## On the density of states near the Fermi level, volume per atom, density and formation energy of crystals of space group Cm

The following table gives the calculated density of states near the Fermi level, volume per atom, density and formation energy of 7 crystals of space group Cm. The calculations were carried out with PBE in VASP.

| crystal | DOS within 0.2 eV of the Fermi level (states/eV per atom) | volume per atom (Å³) | density (g/cm³) | formation energy (eV/atom) |
|---|---|---|---|---|
| ZnFePBr | 0.6 | 18.7 | 5.142 | -0.10 |
| BiAsSe4 | 0.5 | 28.1 | 5.903 | 0.01 |
| Sc3FeBC3 | 0.5 | 11.6 | 4.246 | -0.46 |
| Pt2Pb3SeS4 | 0.4 | 23.0 | 8.793 | -0.27 |
| HfNb2MoN4 | 0.3 | 10.8 | 9.944 | -1.04 |
| TiTa5N3 | 0.3 | 13.3 | 13.823 | -1.01 |
| W2MoSi3Ge3 | 0.2 | 14.5 | 9.720 | -0.17 |

The formation energy and the volume per atom are broadly related in the same sense, a higher formation energy usually going with a larger volume per atom. An exception is provided by ZnFePBr and Pt2Pb3SeS4. The formation energy is higher for ZnFePBr, at -0.10 eV/atom compared with -0.27 eV/atom, yet the volume per atom of ZnFePBr is smaller, at 18.7 Å³ compared with 23.0 Å³. The largest volume per atom in the table is found for BiAsSe4 (28.1 Å³), and the smallest volume per atom for HfNb2MoN4 (10.8 Å³).